This screening covers 6 crystals of three elements. For each crystal, the Young's modulus, volume per atom, maximum zone-centre phonon frequency without LO shift and transverse speed of sound were computed at the PET-MAD-S 1.6 level using UPET 0.3.1.

\begin{tabular}{lrrrrr}
\hline
crystal & structure & Young's modulus (GPa) & volume per atom (Å³) & max. phonon at Γ, no LO shift (cm⁻¹) & transverse speed of sound (km/s) \\
\hline
GePb5C4 & Imm2 & 102 & 21.10 & 491 & 2.10 \\
Ba2PdH6 & Cmce & 56 & 14.13 & 1788 & 2.14 \\
HfMoC & P3m1 & 188 & 13.91 & 605 & 2.47 \\
Cu2AgPt & I4/mmm & 126 & 13.90 & 214 & 1.90 \\
TiAlRu2 & Heusler & 250 & 13.87 & 315 & 3.43 \\
B2PN & P-4m2 & 439 & 8.79 & 932 & 7.69 \\
\hline
\end{tabular}

The transverse speed of sound of B2PN is the highest in this set, at 7.69 km/s. At the other end, Cu2AgPt has a transverse speed of sound of 1.90 km/s. Sorting by transverse speed of sound roughly sorts the crystals by Young's modulus as well. Where the transverse speed of sound is higher, the Young's modulus is usually higher. Compare Ba2PdH6 with Cu2AgPt. The transverse speed of sound is 2.14 km/s for Ba2PdH6 and 1.90 km/s for Cu2AgPt. The Young's modulus, however, is 56 GPa for Ba2PdH6 and 126 GPa for Cu2AgPt, so that of Ba2PdH6 is lower.